Calculated values of band gaps across crystals that contain indium

Below we give the band gaps for 21 crystals that contain indium, as calculated with SCAN in GPAW. A preceding relaxation with LDA provides the crystal structures used here. Unlike the other columns, the mean atomic mass is not a calculated result. It follows from the formula alone.

```
crystal       structure  band gap (eV)  mean atomic mass (u)
LuIn3        Cu3Au type          0.000                129.86
LaIn3        Cu3Au type          0.000                120.84
AgInTe2           I-42d          0.408                119.47
YInAg2Te4           I-4          1.364                116.23
AlGa4In3Sb8         R3m          0.000                101.53
MgIn3        Cu3Au type          0.000                 92.19
LiIn3        Cu3Au type          0.000                 87.85
AlGaIn4As6         P3m1          0.213                 83.79
AlGa4In3As8         R3m          0.445                 78.11
GaIn7As2P6           Pm          0.881                 75.57
GaIn2AsP2          Imm2          1.068                 72.71
In2BAsP2           Imm2          0.540                 62.89
Ga2InP3              Cc          1.825                 57.86
AlGa4In3P8          R3m          1.481                 56.13
GaInO3              R3c          2.511                 46.51
Al2InAsN2         I-4m2          0.000                 45.29
ScInCu2O4         P-3m1          1.195                 43.86
ScInO3              R3c          3.595                 41.55
YSc2InO6             R3          4.402                 38.96
ScAlInN3           P3m1          2.177                 38.13
Al5InN6              R3          3.617                 27.81
```

Along the series AlGa4In3P8 1.481 eV, AlGa4In3As8 0.445 eV, AlGa4In3Sb8 0.000 eV, only one element changes, moving down a group, and the band gap falls at each step. A larger band gap mostly goes with a lower mean atomic mass in this set.

One exception is YInAg2Te4: its band gap is larger than that of Al2InAsN2 (1.364 eV against 0.000 eV), yet its mean atomic mass is higher (116.23 u against 45.29 u). For the 4 entries that contain oxygen, the average band gap comes to 2.926 eV, while the remaining entries average 0.825 eV.